Density, effective electron mass and minimum optical phonon frequency of crystals of space group P4/mmm

For 8 crystals of space group P4/mmm, the density, effective electron mass and minimum optical phonon frequency were computed at the PBE level with Quantum ESPRESSO. The results are collected in the table.

```
crystal    density (g/cm³)  electron mass (mₑ)  min. optical phonon at Γ (cm⁻¹)
HfPbSO2                8.4                 0.2                           −142.6
BaHfAl2O6              7.3                 0.6                           −215.2
CdPbF4                 7.0                 0.5                             74.3
SrCaHf2O6              6.8                 0.5                           −136.7
LiGaO2                 5.2                 0.2                             76.0
SrCaZr2O6              4.7                 0.5                           −149.8
ScAlN2                 4.1                 0.2                            152.3
Ba3ZnP2S               4.0                 0.4                             31.7
```

Among the crystals listed, ScAlN2 has the highest minimum optical phonon frequency, at 152.3 cm⁻¹, and BaHfAl2O6 the lowest, at −215.2 cm⁻¹. The effective electron mass is mostly smaller where the minimum optical phonon frequency is higher.

Against this trend, the effective electron mass of CdPbF4 (0.5 mₑ) is larger than that of HfPbSO2 (0.2 mₑ), even though the minimum optical phonon frequency of CdPbF4 (74.3 cm⁻¹) is higher than that of HfPbSO2 (−142.6 cm⁻¹). When the 3 crystals that contain hafnium are taken separately, their mean minimum optical phonon frequency is −164.8 cm⁻¹, against 36.9 cm⁻¹ for all others. With PBE, volumes usually come out slightly larger than measured, so that densities are slightly too low. In the table of phonon frequencies, a negative value is used to denote an imaginary frequency, and such a frequency indicates that the structure is not stable in this form.